# Results for point defects in crystals that contain silicon: maximum shift of a host atom and outward shift of the neighbours

Listed below are 13 point defects in crystals that contain silicon together with their maximum shift of a host atom and outward shift of the neighbours, as calculated with PET-OMat-S using UPET.

```json
[
  {"crystal": "Ta2NbSi6", "crystal structure": "C222", "defect": "Ta-on-Nb antisite, cell of 36 atoms", "max. shift of a host atom (Å)": 0.00, "mean outward shift of neighbours (Å)": 0.002},
  {"crystal": "WMoSi4", "crystal structure": "C2/m", "defect": "Mo-on-W antisite, cell of 36 atoms", "max. shift of a host atom (Å)": 0.00, "mean outward shift of neighbours (Å)": -0.002},
  {"crystal": "CoNiSi2", "crystal structure": "Pmm2", "defect": "Ni-on-Co antisite, cell of 32 atoms", "max. shift of a host atom (Å)": 0.03, "mean outward shift of neighbours (Å)": 0.011},
  {"crystal": "FeCo2Si", "crystal structure": "Heusler", "defect": "Fe-on-Si antisite, cell of 32 atoms", "max. shift of a host atom (Å)": 0.04, "mean outward shift of neighbours (Å)": 0.035},
  {"crystal": "SiGe", "crystal structure": "zinc blende", "defect": "Ge-on-Si antisite, cell of 32 atoms", "max. shift of a host atom (Å)": 0.05, "mean outward shift of neighbours (Å)": 0.046},
  {"crystal": "SiGe2", "crystal structure": "Imma", "defect": "Ge-on-Si antisite, cell of 30 atoms", "max. shift of a host atom (Å)": 0.05, "mean outward shift of neighbours (Å)": 0.046},
  {"crystal": "YNbBe2Si2", "crystal structure": "P-3m1", "defect": "Si-on-Nb antisite, +2% biaxial strain in the (0001) plane, cell of 24 atoms", "max. shift of a host atom (Å)": 0.05, "mean outward shift of neighbours (Å)": -0.028},
  {"crystal": "Si3GeSn2", "crystal structure": "P3m1", "defect": "Sn-on-Ge antisite, cell of 24 atoms", "max. shift of a host atom (Å)": 0.15, "mean outward shift of neighbours (Å)": 0.117},
  {"crystal": "Si5Ge3", "crystal structure": "R3m", "defect": "Ge vacancy (site 2 of 3), cell of 31 atoms", "max. shift of a host atom (Å)": 0.18, "mean outward shift of neighbours (Å)": -0.183},
  {"crystal": "TiNiSi2", "crystal structure": "P4/mmm", "defect": "Si-on-Ni antisite, cell of 32 atoms", "max. shift of a host atom (Å)": 0.20, "mean outward shift of neighbours (Å)": 0.047},
  {"crystal": "Sr5Si3", "crystal structure": "I4/mcm", "defect": "Si vacancy (8-fold site), cell of 31 atoms", "max. shift of a host atom (Å)": 0.24, "mean outward shift of neighbours (Å)": 0.092},
  {"crystal": "HfTaSi2", "crystal structure": "R-3m", "defect": "Ta vacancy, cell of 27 atoms", "max. shift of a host atom (Å)": 0.27, "mean outward shift of neighbours (Å)": -0.271},
  {"crystal": "Si5C", "crystal structure": "P-6m2", "defect": "Si vacancy (site 4 of 5), cell of 35 atoms", "max. shift of a host atom (Å)": 0.46, "mean outward shift of neighbours (Å)": -0.408}
]
```

The outward shift of the neighbours and the maximum shift of a host atom show no clear relation in this table.